# Volume per atom and density of crystals of space group R3m

This table holds volume per atom and density for 12 crystals of space group R3m. The values come from MACE-MPA-0+D3(BJ) calculations run in MACE 0.3.16.

```
crystal      volume per atom (Å³)  density (g/cm³)
NaCNO                       14.25             1.89
SeCO                        25.35             2.34
CaMgPCl                     22.47             2.42
Al6GaP7                     20.16             2.64
CaMgPBr                     23.83             3.05
TiSi4C5                     10.83             3.38
CaMgPI                      25.68             3.59
Al2O3                        9.14             3.71
Zn4Se3O                     19.92             5.36
Zn2Cd2Te3Se                 30.28             5.60
GaInCdO4                    13.05             6.56
Bi2Te2S                     30.82             7.60
```

We see no clear relation between the volume per atom and the density here. The density equals the mean atomic mass divided by the volume per atom. With the mass in u and the volume in Å³, multiplying by 1.6605 gives g/cm³. For the volume per atom, the two ends of the table are Al2O3 at 9.14 Å³ and Bi2Te2S at 30.82 Å³.